**Crystals that contain aluminium: minimum direct gaps**

Here are minimum direct gaps for 11 crystals that contain aluminium. None of these are measured. They were calculated with r2SCAN in VASP 6.6.1. The structures used here come from an earlier relaxation with PBEsol. The mean atomic mass is not a calculated result. It follows from the formula.

```
crystal,mean atomic mass (u),minimum direct gap (eV)
AlIn2P3 (I-4m2),58,1.85
ScAlN2 (Pmmn),25,1.32
Al2Ga2As3P (R3m),56,1.66
TaAlO4 (Cmmm),45,2.34
ScAlIn2N4 (R3m),45,2.18
Al2GaPN2 (Cm),30,0.39
YSc3Al3In2N9 (P31m),37,2.42
Lu2ScAlO6 (I4/m),52,4.16
ZrAl2PbO6 (Imm2),45,3.57
MgAl2GeN4 (I-4),26,3.64
Y3AlN4 (P3m1),44,2.51
```

The minimum direct gap ranges from 0.39 eV for Al2GaPN2 to 4.16 eV for Lu2ScAlO6. In this table, mean atomic mass and minimum direct gap show no clear relation. Consider the 3 crystals that contain phosphorus. On average their minimum direct gap is 1.30 eV. The remaining crystals average 2.77 eV.